# Films with (10-10) faces compared by ionisation energy, electron affinity and band gap

Each row of the table is one of 15 films with (10-10) faces, and the columns give the ionisation energy, electron affinity and band gap. These values were obtained by calculation with LDA in CP2K. The structures used here were relaxed beforehand with r2SCAN, another method.

```
crystal            crystal structure              film  ionisation energy (eV)  electron affinity (eV)  band gap (eV)
MgO(10-10)                  wurtzite             8.6 Å                    5.56                   2.941           2.62
Cs2MgCdBr6(10-10)              P-3m1            13.1 Å                    6.03                   2.823           3.20
CsCaBr3(10-10)              P6_3/mmc            13.4 Å                    6.34                   2.219           4.12
Al2GaB3N6(10-10)                P31m             8.6 Å                    5.39                   2.614           2.78
MgS(10-10)                    P6_3mc             3.5 Å                    4.78                   3.778           1.00
Al5GaN6(10-10)                  P31m             9.4 Å                    6.02                   3.125           2.90
ZnTe(10-10)                   P6_3mc             7.4 Å                    5.35                   3.894           1.46
Mg3Se2S(10-10)                 P-3m1             6.6 Å                    4.38                   3.730           0.65
Cs2ScCoBr6(10-10)              P-3m1             6.6 Å                    3.17                   2.594           0.58
MgTe(10-10)                 wurtzite             4.0 Å                    6.10                   3.290           2.81
ZrSiC2(10-10)                 P6_3mc            14.2 Å                    3.52                   3.268           0.25
AlGaInAs3(10-10)              P6_3mc             3.5 Å                    5.25                   3.728           1.52
SiC(10-10)                    P6_3mc  10.7 Å, H-capped                    4.94                   2.323           2.61
InSb(10-10)                 wurtzite             4.0 Å                    5.05                   3.935           1.11
Ge3Sn(10-10)                   P-3m1   7.2 Å, H-capped                    4.18                   3.531           0.65
```

Sort the rows by ionisation energy and the band gap mostly climbs along with it, so a higher ionisation energy usually means a larger band gap. The trend breaks for ZnTe(10-10) and SiC(10-10): ZnTe(10-10) has a higher ionisation energy (5.35 eV, against 4.94 eV for SiC(10-10)), but the band gap of ZnTe(10-10) is smaller, at 1.46 eV against 2.61 eV. For band gap, the table runs from 0.25 eV for ZrSiC2(10-10) up to 4.12 eV for CsCaBr3(10-10).